**Films that contain copper: mean nearest-neighbour distance and surface energy**

Calculated values (SevenNet-0, SevenNet) of the mean nearest-neighbour distance and surface energy are listed for 12 films that contain copper.

```
crystal           crystal structure    film  mean nearest-neighbour distance (Å)  surface energy (J/m²)
Al2NiCuPt(11-20)               P3m1   6.1 Å                                 2.45                    1.3
CuAuSn2(10-10)                P-3m1  14.9 Å                                 2.69                    0.4
Ga3CoCu(11-20)                 P3m1   8.2 Å                                 2.42                    0.8
CuAu3(311)               Cu3Au type   3.6 Å                                 2.69                    0.9
CuSn(10-10)               NiAs type  10.9 Å                                 2.59                    0.5
ScIn2Cu3O6(010)                C2/m   9.8 Å                                 1.91                    0.7
LaCu2Ge2(100)                I4/mmm   4.2 Å                                 2.57                    1.0
AlCuPt(010)                    Ima2   6.5 Å                                 2.42                    1.1
TiCu(001)                    P4/nmm  11.8 Å                                 2.57                    2.1
Zr2Cu(001)                   I4/mmm  16.6 Å                                 2.85                    1.8
ZrCdCu2(110)                Heusler   9.1 Å                                 2.71                    1.3
Al5Ni2Cu3(110)               P4/mmm   6.2 Å                                 2.49                    1.0
```

Sorting by surface energy gives no clear order in the mean nearest-neighbour distance. Range of the mean nearest-neighbour distance: from 1.91 Å for ScIn2Cu3O6(010) to 2.85 Å for Zr2Cu(001).